## Crystals that contain niobium: Fermi velocity and density of states near the Fermi level

For 6 crystals that contain niobium, the Fermi velocity and density of states near the Fermi level were calculated with PBE, using Quantum ESPRESSO, and the results are collected in the following table. Prior to these calculations, all structures were relaxed with r2SCAN. Of the quantities listed, only the mean atomic mass is independent of the calculations, since it is fixed by the formula.

```
crystal    structure  mean Fermi velocity (×10⁵ m/s)  mean atomic mass (u)  DOS within 0.2 eV of the Fermi level (states/eV per atom)
NbN      zinc blende                             3.6                  53.5                                                      0.706
NbAl2Ru        I-4m2                             3.7                  62.0                                                      0.544
NbGe2         I4/mmm                             6.9                  79.4                                                      0.312
NbN         wurtzite                             3.1                  53.5                                                      0.293
YNbCS            R3m                             3.1                  56.5                                                      0.274
NbN        NiAs type                             4.5                  53.5                                                      0.199
```

No clear relation between the mean atomic mass and the density of states near the Fermi level is evident in this table. Of the crystals listed, NbN (zinc blende) has the highest density of states near the Fermi level, at 0.706 states/eV per atom, and NbN (NiAs type) the lowest density of states near the Fermi level, at 0.199 states/eV per atom.